In the table, calculated values of the minimum direct gap and volume per atom are given for 6 crystals that contain selenium. The calculations were performed with VASP at the r2SCAN-L level.

\begin{tabular}{lrr}
\hline
crystal & minimum direct gap (eV) & volume per atom (Å³) \\
\hline
CsLaSe2 & 2.7 & 36.051 \\
Ba2SeS & 2.4 & 34.374 \\
CsScSe2 & 2.2 & 29.119 \\
Sr2SeS & 3.1 & 28.918 \\
Ca2SeS & 3.2 & 24.243 \\
Mg2SeS & 3.2 & 18.709 \\
\hline
\end{tabular}

The minimum direct gap and the volume per atom are found to change in opposite directions in most cases. CsLaSe2 goes against this: its minimum direct gap is larger than that of CsScSe2 (2.7 eV against 2.2 eV), yet its volume per atom is larger (36.051 Å³ against 29.119 Å³).